The following data cover 10 crystals of space group I-4m2. Their elastic constant C12 and density were calculated with r2SCAN, using the unnamed plane-wave code.

```
crystal,C12 (GPa),density (g/cm³)
Ta2Mo2CN,123,12.577
LuNbSi2O8,62,5.770
LiIn2BiS2,25,5.166
CaCoNiSi2,53,4.769
Zn5Se2S3,33,4.641
Cu2AgIr,205,12.979
LaNbSi2O8,52,4.849
ZrHfS4,43,4.617
Si4SnC5,24,4.262
Zr2Mo2CN,128,7.688
```

- The densities and elastic constants C12 broadly rise together: crystals with a higher density mostly show a higher elastic constant C12.
- The tendency does not hold for LiIn2BiS2 and CaCoNiSi2. Here the crystal with the higher density, LiIn2BiS2 (5.166 g/cm³ against 4.769 g/cm³), has the lower elastic constant C12 (25 GPa against 53 GPa).
- The highest density in the table belongs to Cu2AgIr, at 12.979 g/cm³, and the lowest to Si4SnC5, at 4.262 g/cm³.
- The 4 crystals that contain silicon have a mean density of 4.912 g/cm³, against 7.945 g/cm³ for the rest.